## Distance to the site's neighbours and change in volume per atom for a set of zinc-doped crystals

The table below lists the distance to the site's neighbours and change in volume per atom of 6 zinc-doped crystals. I calculated all values with GFN1-xTB in tblite 0.8.0.

<table>
<tr><th>crystal</th><th>crystal structure</th><th>defect</th><th>mean distance to neighbours (Å)</th><th>change in volume (%)</th></tr>
<tr><td>Al3BAs2P2</td><td>P3m1</td><td>Zn-doped, cell of 32 atoms</td><td>2.404</td><td>3.218</td></tr>
<tr><td>AlIn2P3</td><td>P3m1</td><td>Zn-doped, cell of 24 atoms</td><td>2.503</td><td>-0.368</td></tr>
<tr><td>In7As6P</td><td>R3</td><td>Zn-doped, cell of 28 atoms</td><td>2.524</td><td>-0.842</td></tr>
<tr><td>AlInP2</td><td>R3m</td><td>Zn-doped, cell of 52 atoms</td><td>2.526</td><td>-0.125</td></tr>
<tr><td>Al5As3P2</td><td>R3m</td><td>Zn-doped, cell of 30 atoms</td><td>2.538</td><td>0.870</td></tr>
<tr><td>AlIn3P4</td><td>R3m</td><td>Zn-doped, cell of 32 atoms</td><td>2.569</td><td>1.158</td></tr>
</table>

Change in volume per atom does not follow distance to the site's neighbours here in any way I can make out. Of all entries, Zn-doped Al3BAs2P2 has the largest change in volume per atom, at 3.218 %, and Zn-doped In7As6P the smallest, at -0.842 %.